### Density of states near the Fermi level, mean nearest-neighbour distance and density of crystals that contain barium

The density of states near the Fermi level, mean nearest-neighbour distance and density shown here for 10 crystals that contain barium were obtained by calculation, with HSE06 as the method and the unnamed code as the program.

```
crystal    structure  DOS within 0.2 eV of the Fermi level (states/eV per atom)  mean nearest-neighbour distance (Å)  density (g/cm³)
BaNiIr2          R3m                                                       0.58                               2.6042             10.8
Ba2HfTaO6      Fm-3m                                                       0.18                               2.2114              8.6
Ba2IrO4       I4/mmm                                                       0.39                               2.2077              8.3
BaGa3Pt         I4mm                                                       0.40                               2.7286              8.2
Ba2ZrTaO6      Fm-3m                                                       0.17                               2.2104              7.5
BaNiCu2          R3m                                                       0.40                               2.5925              6.4
BaGe2      CdI2 type                                                       0.07                               2.8452              5.6
KBaTi2O6       Fm-3m                                                       0.23                               2.1391              5.0
BaZnSi      P6_3/mmc                                                       0.13                               2.8659              4.7
Ba3Cu           Cmmm                                                       0.99                               3.2583              3.5
```

The density and the density of states near the Fermi level do not appear to be connected in any evident way here. The density of states near the Fermi level spans from 0.07 states/eV per atom for BaGe2 up to 0.99 states/eV per atom for Ba3Cu.